## Shear modulus, longitudinal speed of sound and density of crystals that contain indium

Here we have 9 crystals that contain indium, and for each of them the shear modulus, longitudinal speed of sound and density as calculated with MACE-MPA-0+D3(BJ). The calculations were run in MACE.

```
crystal       structure  shear modulus (GPa)  longitudinal speed of sound (km/s)  density (g/cm³)
InCdAgSe3            Cm                  9.8                                3.25              5.6
InAgTeS              C2                  9.8                                3.19              5.6
Ga2In2Sb3As        Pmm2                 20.9                                3.74              5.6
ScInCu2O4          P312                 34.1                                5.70              5.4
Lu2InSbO6            R3                 35.4                                4.47              8.3
Zn2AlGa2InO8       C2/m                 73.7                                6.77              5.8
YSc2In2N5          R-3m                107.2                                7.05              6.4
Y5Sc3In4N12       I-4m2                118.4                                7.26              6.4
Sc5InN6            C2/m                152.4                                8.89              5.1
```

No crystal in the table exceeds Sc5InN6 in longitudinal speed of sound, which reaches 8.89 km/s there, and none falls below InAgTeS, at 3.19 km/s. The longitudinal speed of sound and the shear modulus tend to move together. A higher longitudinal speed of sound usually comes with a higher shear modulus, but not in every case. ScInCu2O4 does not fit this tendency: its longitudinal speed of sound is higher than that of Lu2InSbO6 (5.70 km/s against 4.47 km/s), yet its shear modulus is lower (34.1 GPa against 35.4 GPa). Among the crystals, 3 contain nitrogen. Their mean longitudinal speed of sound is 7.73 km/s, whereas that of the others is 4.52 km/s.